Mean nearest-neighbour distance and bulk modulus of crystals with the cubic Laves structure, computed values

For 14 crystals with the cubic Laves structure, the mean nearest-neighbour distance and bulk modulus given here were obtained from PBEsol calculations carried out with VASP.

| crystal | mean nearest-neighbour distance (Å) | bulk modulus (GPa) |
|---|---|---|
| RbSb2 | 3.4381 | 35.64 |
| LaMg2 | 3.2460 | 38.37 |
| NaAg2 | 2.9341 | 58.36 |
| LaAl2 | 3.0138 | 71.78 |
| YAl2 | 2.9192 | 84.35 |
| MgAg2 | 2.8677 | 84.56 |
| LuAl2 | 2.8709 | 88.64 |
| ScAl2 | 2.8154 | 92.74 |
| HfZn2 | 2.7036 | 124.78 |
| NaPt2 | 2.7952 | 142.31 |
| ThCo2 | 2.6604 | 162.56 |
| ZrFe2 | 2.5872 | 174.09 |
| HfW2 | 2.8199 | 236.79 |
| HfIr2 | 2.7368 | 282.41 |

The bulk modulus ranges from 35.64 GPa for RbSb2 up to 282.41 GPa for HfIr2. There is a general tendency for the bulk modulus to be lower in crystals whose mean nearest-neighbour distance is larger. HfW2 and HfZn2 go against this: HfW2 has the larger mean nearest-neighbour distance of the two (2.8199 Å against 2.7036 Å), yet its bulk modulus is higher (236.79 GPa against 124.78 GPa). HfZn2 and HfIr2 have nearly the same mean nearest-neighbour distance, 2.7036 Å and 2.7368 Å, but clearly different values of the bulk modulus, 124.78 GPa and 282.41 GPa. The bulk modulus decreases step by step along the series ScAl2 92.74 GPa, YAl2 84.35 GPa, LaAl2 71.78 GPa.